Using PBEsol in VASP 6.6.1, we calculated the mean nearest-neighbour distance, electron affinity and band gap of 17 films with (11-20) faces, which the table below summarizes.

```
crystal             crystal structure    film  mean nearest-neighbour distance (Å)  electron affinity (eV)  band gap (eV)
Al2O3(11-20)                      R3m   9.1 Å                                1.802                   3.414           3.32
MgO(11-20)                   wurtzite  16.5 Å                                1.953                   2.536           3.16
MgTe(11-20)                  wurtzite  16.0 Å                                2.758                   3.334           2.55
CdS(11-20)                   wurtzite   8.3 Å                                2.470                   4.254           1.87
SrCa4S5(11-20)                   R-3m   6.1 Å                                2.785                   2.533           1.44
AlGaInP3(11-20)                  P3m1   7.9 Å                                2.366                   4.190           1.27
MgS2(11-20)                      R-3m   9.8 Å                                2.229                   3.917           1.06
In3SbP2(11-20)                   P3m1   8.6 Å                                2.575                   3.931           1.00
AlGaInN3(11-20)                  P3m1   8.1 Å                                1.911                   4.352           0.96
CdHgTeS(11-20)                    R3m   8.7 Å                                2.557                   4.458           0.92
GaIn2Sb2As(11-20)                P3m1   8.8 Å                                2.639                   3.970           0.69
CaZn2SbAs(11-20)                 P3m1   6.4 Å                                2.607                   3.549           0.59
InAlSb2(11-20)                    R3m  11.2 Å                                2.699                   4.203           0.52
Ge2TeSe(11-20)                    R3m   6.1 Å                                2.565                   4.336           0.47
Al4InP5(11-20)                    R3m   5.9 Å                                2.359                   5.115           0.45
GaIn4As3P2(11-20)                 R3m   6.3 Å                                2.528                   4.654           0.42
Cd2Pb3Te4Se(11-20)               R-3m   6.6 Å                                2.855                   4.393           0.25
```

- The largest electron affinity in the set belongs to Al4InP5(11-20), at 5.115 eV, while SrCa4S5(11-20) has the smallest electron affinity, at 2.533 eV.
- A larger electron affinity is, in most cases, accompanied by a smaller band gap.
- The trend does not hold for CdS(11-20) and CaZn2SbAs(11-20). Although the electron affinity of CdS(11-20) is larger (4.254 eV compared with 3.549 eV), its band gap is larger, at 1.87 eV against 0.59 eV.
- The mean electron affinity is 3.262 eV among the 3 crystals that contain magnesium and 4.097 eV among the rest.